### Calculated band gaps of crystals of space group P3m1 that contain selenium

For 10 crystals of space group P3m1 that contain selenium, the band gaps were calculated with MS2 using VASP, and the results are given below. The crystal structures used here had been relaxed beforehand with r2SCAN. The column for the mean atomic mass is derived from the chemical formula of each crystal.

```
crystal      band gap (eV)  mean atomic mass (u)
Mg2SeS               3.368                    40
MgCdSeS              1.836                    62
Zn2SeS               1.801                    60
Zn4Te2SeS            0.596                    78
Cd4Te2SeS            0.345                   102
GaAgSe2              0.209                    84
Zn3Hg3Te5Se          0.000                   126
Hg4Te2SeS            0.000                   146
GaCuSeO              0.000                    57
Hg2SeS               0.000                   128
```

A steady fall of the band gap is found along the series Zn4Te2SeS 0.596 eV, Cd4Te2SeS 0.345 eV, Hg4Te2SeS 0.000 eV, in which a single element is replaced by the next one down its group. For most crystals in the table, a larger band gap is accompanied by a lower mean atomic mass. Against this tendency, the mean atomic mass of Cd4Te2SeS (102 u) is higher than that of GaCuSeO (57 u), even though the band gap of Cd4Te2SeS (0.345 eV) is larger than that of GaCuSeO (0.000 eV).